## Calculated substitution energy, density of states near the Fermi level and change in volume per atom of cobalt-doped crystals that contain ruthenium

The table below lists the substitution energy, density of states near the Fermi level and change in volume per atom of 8 cobalt-doped crystals that contain ruthenium, calculated at the PBEsol level with VASP 6.6.1.

```
crystal   crystal structure                                                              defect  substitution energy (eV)  DOS within 0.4 eV of the Fermi level (states/eV per atom)  change in volume (%)
PtRu                   R-3m  Co-doped, +1% biaxial strain in the (0001) plane, cell of 32 atoms                      0.03                                                       1.30                 -0.28
Ru                      fcc                                          Co-doped, cell of 27 atoms                      0.26                                                       1.03                 -0.82
IrRu5                   R32                                          Co-doped, cell of 24 atoms                      0.58                                                       0.85                 -1.11
LaRu2P2              I4/mmm                                          Co-doped, cell of 25 atoms                      0.19                                                       0.53                 -0.64
Al4NiRu                R-3m                                          Co-doped, cell of 24 atoms                     -0.06                                                       0.49                 -1.46
Al4CuRu                I422                                          Co-doped, cell of 24 atoms                      0.19                                                       0.49                 -1.92
RuB2                   Pmmn                                          Co-doped, cell of 24 atoms                      0.74                                                       0.31                 -1.56
LaRu4P12               Im-3                                          Co-doped, cell of 34 atoms                     -0.15                                                       0.17                 -1.17
```

Co-doped RuB2 shows the highest substitution energy in the table, at 0.74 eV, whilst Co-doped LaRu4P12 shows the lowest, at -0.15 eV. In this table there is no clear relationship between substitution energy and density of states near the Fermi level.